Here we have 12 films with (001) faces. For each one the table gives the ionisation energy and band gap. These are calculated values, from LDA runs in VASP. A note on structures. These were relaxed with PBEsol before the calculations here.

| crystal | crystal structure | film | ionisation energy (eV) | band gap (eV) |
|---|---|---|---|---|
| CaMgSi(001) | Pnma | 8.2 Å | 2.9 | 0.2 |
| ScN(001) | rock salt | 4.5 Å | 3.6 | 0.3 |
| SiGe(001) | Pmma | 11.1 Å, H-capped | 4.9 | 1.0 |
| Si(001) | C2/m | 11.0 Å, H-capped | 5.1 | 1.0 |
| InS(001) | Pnnm | 7.9 Å | 5.7 | 1.2 |
| LiGaO2(001) | I4_1/amd | 8.5 Å | 5.9 | 1.4 |
| Ca3Mo3S4O8(001) | – | 8 Å, S at the surface | 6.7 | 1.6 |
| HfO2(001) | rutile | 6.4 Å | 6.8 | 4.1 |
| ThS2(001) | Pnma | 8.6 Å | 6.9 | 2.8 |
| MgTa2O6(001) | P4_2/mnm | 18.4 Å | 7.8 | 2.6 |
| SiO2(001) | P4_12_12 | 5.3 Å | 8.0 | 3.3 |
| CaF2(001) | Pnma | 3.5 Å | 9.4 | 7.4 |

A rough rule holds in this set. A higher ionisation energy tends to come with a larger band gap. Treat it as a tendency only. Here is a case that breaks the rule. MgTa2O6(001) has an ionisation energy of 7.8 eV, HfO2(001) one of 6.8 eV. So the ionisation energy is higher for MgTa2O6(001). Its band gap is 2.6 eV, though, and that is smaller than 4.1 eV for HfO2(001).